## Crystals of space group C2/m that contain nitrogen: minimum direct gap and mean nearest-neighbour distance

Here we look at 11 crystals of space group C2/m that contain nitrogen. Their minimum direct gap and mean nearest-neighbour distance were calculated with PBEsol in SIESTA 5.4.2 and are given in the table.

| crystal | minimum direct gap (eV) | mean nearest-neighbour distance (Å) |
|---|---|---|
| Y2Sc2AlN5 | 1.0 | 2.22 |
| Y2C3N6 | 2.4 | 1.44 |
| NaN3 | 4.1 | 1.52 |
| YSc6InN8 | 0.3 | 2.23 |
| TaAlN2O | 1.4 | 1.92 |
| Sc2AlIn2N5 | 1.6 | 2.18 |
| LiN3 | 3.8 | 1.45 |
| Sc4AlInN6 | 1.6 | 2.16 |
| Sc5InN6 | 0.9 | 2.22 |
| LaSc4InN6 | 1.4 | 2.20 |
| YSc4InN6 | 1.5 | 2.22 |

Crystals with a larger mean nearest-neighbour distance mostly have a smaller minimum direct gap. Not every pair fits. NaN3 has a mean nearest-neighbour distance of 1.52 Å and Y2C3N6 one of 1.44 Å, so the mean nearest-neighbour distance of NaN3 is larger, but the minimum direct gap of NaN3 is larger: 4.1 eV, compared with 2.4 eV for Y2C3N6.